All values in the table were calculated with PBE using the unnamed plane-wave code. They cover the elastic constant C13 and Young's modulus of 16 crystals of space group R-3m.

```
crystal	C13 (GPa)	Young's modulus (GPa)
Cs2BrCl	8.79	14
Sb	19.65	57
TlPb	24.86	23
GeSn	25.99	55
SrPbCl4	30.24	33
MgGa2P2	33.53	102
LiGaO2	36.25	182
Ni3SnPbS2	44.81	69
SrCaO2	51.51	152
LiInAg6O4	57.16	9
SiGe3Sn2N8	74.33	312
LaY4N5	78.27	256
Y2ScGaN4	84.65	188
Sc5PN4	93.39	273
Sc2CN	102.34	236
TiTaN2	221.92	412
```

Across the table, Young's modulus and elastic constant C13 largely rise together. Sb and LiInAg6O4 do not follow this: Sb has the higher Young's modulus (57 GPa against 9 GPa), but its elastic constant C13 is lower (19.65 GPa against 57.16 GPa). A further exception: SiGe3Sn2N8 has the higher Young's modulus (312 GPa against 236 GPa for Sc2CN), yet its elastic constant C13 is lower (74.33 GPa against 102.34 GPa). The Young's modulus ranges from 9 GPa for LiInAg6O4 to 412 GPa for TiTaN2. The 6 crystals that contain nitrogen have a mean Young's modulus of 280 GPa. For the others, the mean is 70 GPa.